## Survey of formation energy, density and maximum atomic spin moment across crystals of space group P-6

The table below gives the formation energy, density and maximum atomic spin moment of 6 crystals of space group P-6, calculated with PBE in VASP 6.6.1.

| crystal | formation energy (eV/atom) | density (g/cm³) | max. spin moment of an atom (μB) |
|---|---|---|---|
| Fe3Pt3Sb2As | 0.09 | 12.04 | 2.7 |
| Pd3Ru3Si2Ge | -0.33 | 9.55 | 0.3 |
| Fe6As2P | -0.20 | 7.85 | 2.3 |
| Ti3Co3SiGe2 | -0.66 | 6.74 | 0.2 |
| LaCeBr6 | -2.04 | 4.91 | 1.0 |
| Ba2MnS3 | -1.27 | 3.21 | 4.2 |

Of the crystals listed, Fe3Pt3Sb2As has the highest formation energy, at 0.09 eV/atom, and LaCeBr6 the lowest formation energy, at -2.04 eV/atom. As a rule, though not without exceptions, the crystals with a higher formation energy are also those with a higher density. An exception is Fe6As2P compared with Pd3Ru3Si2Ge: although the formation energy of Fe6As2P is higher (-0.20 eV/atom against -0.33 eV/atom), its density is lower (7.85 g/cm³ against 9.55 g/cm³).

These results do not establish that all the crystals listed can be made, and some of them exist only on paper.